Calculated change in volume per atom and distance to the site's neighbours for point defects in crystals that contain tellurium

This data set lists the change in volume per atom and distance to the site's neighbours of 10 point defects in crystals that contain tellurium, all calculated with r2SCAN+rVV10 in the unnamed code.

| crystal | crystal structure | defect | change in volume (%) | mean distance to neighbours (Å) |
|---|---|---|---|---|
| GaInTe2 | I4/mcm | P-doped, cell of 32 atoms | -3.28 | 2.368 |
| In3CuAs2Te2 | P-4m2 | Hg-doped, cell of 32 atoms | 2.85 | 2.819 |
| ScInTe3 | Cmc2_1 | Mn-doped, cell of 30 atoms | -1.41 | 2.884 |
| Ge2SnSb2Te6 | R3m | Bi-doped, cell of 33 atoms | 1.61 | 3.038 |
| Ge2Sb2Te5 | P-3m1 | 20% Si | -10.69 | 2.789 |
| SnSb2Te2Se2 | R3m | 25% Pb | -0.10 | 2.832 |
| Bi4Sb2Te9 | C2/m | Sn-doped, cell of 30 atoms | -0.57 | 3.103 |
| Te6Br2O11 | Cmcm | Cl-doped, cell of 38 atoms | -0.82 | 3.504 |
| ZnTe | wurtzite | Pd-doped, cell of 36 atoms | -0.43 | 2.625 |
| Bi2TeO2 | I4/mmm | As-doped, cell of 25 atoms | -0.83 | 3.698 |

In this table, the distance to the site's neighbours and the change in volume per atom show no clear relation to each other. The distance to the site's neighbours hardly separates Hg-doped In3CuAs2Te2 (2.819 Å) from Ge2Sb2Te5 with 20% Si (2.789 Å), whereas the change in volume per atom does: 2.85 % for Hg-doped In3CuAs2Te2 and -10.69 % for Ge2Sb2Te5 with 20% Si.